For 18 crystals that contain copper, density and volume per atom were computed with UPET at the PET-OMat-S+D3(BJ) level and are collected below. Mean atomic mass is derived from composition, not from the calculations. Some of these crystals exist only on paper, and calculations of this type cannot tell whether all of them can be made.

```
crystal,structure,density (g/cm³),mean atomic mass (u),volume per atom (Å³)
Zn2CuAs2O8,P-1,4.932,36,12.2
AlCuS2,I-42d,3.559,39,18.0
AlCuCl4,P2/m,3.129,39,20.5
CuCl,zinc blende,4.369,49,18.8
Cu7AgO4,R-3m,6.425,51,13.3
AlCuBr2Cl2,Cm,3.867,54,23.0
CoCu2SnS4,Fmm2,4.727,54,19.0
Cu2ZnSnS4,I-42m,4.673,55,19.5
ScCd2CuS4,I-42m,4.228,58,22.7
CuInS2,P-4m2,4.814,61,20.9
CuSbS2,Pnma,5.164,62,20.1
AlGaCu2Se4,I-4,5.208,67,21.5
ZnCdCu4Si2Se8,Pm,5.413,70,21.5
TaCu3Se4,P-43m,6.630,86,21.5
MgCu2GeTe4,I-42m,5.477,92,27.8
CdCu2SiTe4,Aem2,5.893,97,27.4
Cu2HgSiTe4,Aem2,6.544,108,27.5
LuCuSbI,P3m1,7.060,122,28.6
```

The largest volume per atom in the table belongs to LuCuSbI (28.6 Å³), the smallest to Zn2CuAs2O8 (12.2 Å³). Where the mean atomic mass is higher, the volume per atom is usually larger too.

For CuSbS2 and AlCuBr2Cl2, the trend is reversed: 62 u against 54 u in mean atomic mass, but 20.1 Å³ against 23.0 Å³ in volume per atom, so the volume per atom of CuSbS2 is smaller. The 3 crystals that contain tellurium have a mean volume per atom of 27.6 Å³, the others 20.1 Å³.